### Calculated density and volume per atom for crystals that contain scandium

The density and volume per atom in this table come from TPSS calculations in VASP 6.6.1 and cover 10 crystals that contain scandium.

\begin{tabular}{lrrr}
\hline
crystal & structure & density (g/cm³) & volume per atom (Å³) \\
\hline
ScInSnC2 & P-4m2 & 4.89 & 20.565 \\
ScP & rock salt & 3.36 & 18.745 \\
ScS & rock salt & 3.61 & 17.690 \\
ScZnInC2 & P-4m2 & 5.33 & 15.530 \\
ScNbPb2O6 & Pmm2 & 7.73 & 13.917 \\
YScN2 & R-3m & 5.14 & 13.063 \\
Sc2GaN3 & I4/mmm & 5.08 & 10.991 \\
Sc3AlO6 & R3 & 3.91 & 10.953 \\
ScAlO3 & R3m & 3.93 & 10.142 \\
Sc3BN4 & R-3m & 4.20 & 9.973 \\
\hline
\end{tabular}

In this set, density and volume per atom do not seem to be related in any clear way. I use the relation density = mean atomic mass / volume per atom throughout. In u and Å³, the result times 1.6605 is the density in g/cm³. Volume per atom ranges from 9.973 Å³ for Sc3BN4 up to 20.565 Å³ for ScInSnC2.